I used the unnamed code with r2SCAN to calculate the maximum atomic spin moment, change in volume per atom and distance to the site's neighbours for 12 point defects in crystals that contain sulfur. The table gives the values I obtained.

```
crystal    crystal structure                      defect  max. spin moment of an atom (μB)  change in volume (%)  mean distance to neighbours (Å)
Cu2ZnSnS4              I-42m  Cr-doped, cell of 40 atoms                              3.44                 0.388                             2.38
NaCrS2                  R-3m   P-doped, cell of 28 atoms                              2.81                 0.383                             2.36
SnS2                   Fd-3m                    6.25% Fe                              2.12                -1.469                             2.34
RuS2                    Pnnm  Mn-doped, cell of 24 atoms                              1.22                -0.774                             2.31
BaAu2SnS4             C222_1   V-doped, cell of 32 atoms                              1.02                -0.947                             2.25
InAgS2                  P3m1  Ti-doped, cell of 36 atoms                              0.49                -1.249                             2.36
Mg2ZnSe2S             Cmc2_1  As-doped, cell of 48 atoms                              0.36                 0.209                             2.58
Tl3SbS3                  R3m   P-doped, cell of 28 atoms                              0.33                -0.234                             2.50
Mg2InAgS4              I-42m                       5% Bi                              0.31                 2.130                             2.83
ZnAg2SiS4                 Pc  In-doped, cell of 32 atoms                              0.23                 2.258                             2.64
Zn2AlCuS4              I-42m  Ge-doped, cell of 40 atoms                              0.17                 1.065                             2.42
MgIn2S4               spinel  Na-doped, cell of 28 atoms                              0.12                 1.776                             2.61
```

In general I found that a larger distance to the site's neighbours goes together with a larger change in volume per atom, but not in every case. I noticed at least one case that does not fit. With 2.34 Å, the distance to the site's neighbours of SnS2 with 6.25% Fe is larger than the 2.25 Å of V-doped BaAu2SnS4, but the change in volume per atom of SnS2 with 6.25% Fe is smaller, at -1.469 % against -0.947 %. The change in volume per atom ranges from -1.469 % for SnS2 with 6.25% Fe to 2.258 % for In-doped ZnAg2SiS4. The distance to the site's neighbours is almost equal for Cr-doped Cu2ZnSnS4 (2.38 Å) and Ti-doped InAgS2 (2.36 Å). Their change in volume per atom, however, differs clearly: 0.388 % for Cr-doped Cu2ZnSnS4 and -1.249 % for Ti-doped InAgS2. For the 3 crystals that contain magnesium, I got a mean change in volume per atom of 1.372 %, compared with -0.064 % for all other crystals in the table.